# Computed values of mean nearest-neighbour distance and surface energy in films that contain zirconium

Below are mean nearest-neighbour distance and surface energy for 13 films that contain zirconium. Every value is a calculated result. The calculations used PBE and were run in VASP 6.6.1.

| crystal | crystal structure | film | mean nearest-neighbour distance (Å) | surface energy (J/m²) |
|---|---|---|---|---|
| Zr3CN2(001) | I4/mmm | 20.9 Å | 2.282 | 1.128 |
| ZrTiC2(11-20) | R-3m | 9.6 Å | 2.126 | 3.199 |
| ZrAs2(001) | Pnma | 13.7 Å | 2.680 | 1.200 |
| ZrWC(11-20) | P3m1 | 4.7 Å | 2.104 | 2.541 |
| ZrSn2(010) | Fddd | 4.8 Å | 2.986 | 1.114 |
| ZrN(001) | rock salt | 4.6 Å | 2.241 | 1.401 |
| ZrSi(100) | Pnma | 7.0 Å | 2.568 | 2.295 |
| ZrWTe8(100) | P422 | 13.2 Å | 2.868 | 0.146 |
| ZrCoP2(100) | P4/nmm | 3.6 Å | 2.292 | 1.464 |
| ZrHfO4(010) | Pc | 10.1 Å | 2.065 | 1.664 |
| Zr5HfN6(100) | C2/m | 6.9 Å | 2.231 | 1.401 |
| ZrSiO4(001) | I4_1/a | 8.0 Å | 1.745 | 0.843 |
| ZrTiO4(100) | C2/m | 15.6 Å | 1.950 | 0.780 |

The surface energy ranges from 0.146 J/m² for ZrWTe8(100) to 3.199 J/m² for ZrTiC2(11-20). Knowing the surface energy of a crystal in this table says little about its mean nearest-neighbour distance. Averaged over the 3 crystals that contain carbon, the surface energy is 2.289 J/m². Averaged over the others, it is 1.231 J/m². Zr3CN2(001) and ZrSn2(010) stand close together in surface energy, at 1.128 J/m² and 1.114 J/m². In mean nearest-neighbour distance they are clearly apart, at 2.282 Å and 2.986 Å.